## Table of density, band gap and mean nearest-neighbour distance for crystals that contain lithium

Below are 7 crystals that contain lithium. Their density, band gap and mean nearest-neighbour distance were computed at the PBEsol level with VASP.

```
crystal    structure  density (g/cm³)  band gap (eV)  mean nearest-neighbour distance (Å)
LiH2ClO         Cmcm              1.9            5.5                               1.4209
Na7LiSe4       P-43m              2.7            2.1                               2.8693
LiAlO2           R3m              2.7            2.0                               1.7725
Li5Hg          P-6m2              3.2            0.0                               2.9710
LiNbO3           R32              4.1            2.7                               1.9366
Li2SnTeO6         R3              5.7            2.0                               1.9553
LiWO2           R-3m             10.3            0.0                               2.0710
```

There is a general trend between the band gap and the mean nearest-neighbour distance. It is not strict, but a larger band gap mostly means a smaller mean nearest-neighbour distance. An exception to the trend: Na7LiSe4 has a larger band gap than LiAlO2 (2.1 eV against 2.0 eV), but a larger mean nearest-neighbour distance (2.8693 Å against 1.7725 Å). Of all the crystals, Li5Hg has the largest mean nearest-neighbour distance, with 2.9710 Å. At the other end stands LiH2ClO, with 1.4209 Å.